Surface energy and work function for films with (010) faces that contain tin

We calculated the surface energy and work function of 8 films with (010) faces that contain tin at the PBE level with VASP. The values are listed in the table below.

| crystal | crystal structure | film | surface energy (J/m²) | work function (eV) |
|---|---|---|---|---|
| InSn(010) | C2/m | 11.3 Å | 0.32 | 4.04 |
| CuAuSn8(010) | C222 | 18.3 Å | 0.34 | 3.99 |
| VSn2(010) | Fddd | 4.7 Å | 0.88 | 4.07 |
| AuPdSn8(010) | C222 | 17.7 Å | 0.34 | 3.98 |
| Na6ZnSn2(010) | C2/m | 8.2 Å | 0.39 | 3.14 |
| CoAgSn2(010) | Pmn2_1 | 20.7 Å | 0.56 | 4.46 |
| CdAg2Sn(010) | P2_1/m | 4.8 Å | 0.48 | 4.16 |
| ZrSn2(010) | Fddd | 9.7 Å | 1.05 | 4.21 |

The surface energy and the work function are positively correlated in this set, in that a higher surface energy usually goes together with a larger work function. The trend does not hold for Na6ZnSn2(010) and InSn(010). The surface energy is higher for Na6ZnSn2(010) (0.39 J/m²) than for InSn(010) (0.32 J/m²), but the work function of Na6ZnSn2(010), 3.14 eV, is smaller than the 4.04 eV of InSn(010). The work function ranges from 3.14 eV for Na6ZnSn2(010) to 4.46 eV for CoAgSn2(010).